Using VASP 6.6.1 at the r2SCAN level, we obtain the mean nearest-neighbour distance and band gap of 17 crystals that contain caesium, listed in the table. We take the mean atomic mass directly from the formula, not from the calculations.

| crystal | structure | mean nearest-neighbour distance (Å) | band gap (eV) | mean atomic mass (u) |
|---|---|---|---|---|
| Cs2AlAuI6 | P4/mmm | 3.06 | 0.0 | 125.12 |
| CsLaTa2O6 | Fm-3m | 2.21 | 0.0 | 72.97 |
| CsW3Cl9 | P-3 | 2.51 | 0.0 | 77.19 |
| Cs2Pb3Bi | R-3m | 3.63 | 0.0 | 182.73 |
| CsCdI3 | cubic perovskite | 3.24 | 0.2 | 125.20 |
| CsRbAu2 | P4/mmm | 3.64 | 0.7 | 153.08 |
| CsCdIBr2 | P4/mmm | 3.06 | 0.9 | 106.41 |
| Cs2PdPt2Se4 | Fmmm | 2.75 | 1.0 | 119.81 |
| Cs3RbLi2In2I12 | R3m | 3.16 | 1.5 | 112.53 |
| CsMg4As2P | P4/mmm | 2.78 | 1.7 | 51.37 |
| CsLuCdTe3 | Cmcm | 3.03 | 1.9 | 133.85 |
| CsKS2 | P-62m | 2.72 | 1.9 | 59.03 |
| Cs2Pb2Br3Cl3 | R-3m | 3.12 | 2.2 | 102.63 |
| CsAu3S2 | P-3m1 | 2.58 | 2.4 | 131.32 |
| CsInS2 | R-3m | 2.87 | 2.4 | 77.96 |
| CsRbAl2As2O7 | Imm2 | 1.96 | 4.1 | 41.09 |
| CsRbZrF6 | P-3m1 | 2.24 | 7.6 | 47.07 |

In most cases a higher mean atomic mass comes with a larger mean nearest-neighbour distance. CsAu3S2 departs from this tendency. Its mean atomic mass is higher than that of Cs2Pb2Br3Cl3 (131.32 u against 102.63 u), but its mean nearest-neighbour distance is smaller (2.58 Å against 3.12 Å). The largest value of the mean nearest-neighbour distance belongs to CsRbAu2 (3.64 Å) and the smallest to CsRbAl2As2O7 (1.96 Å).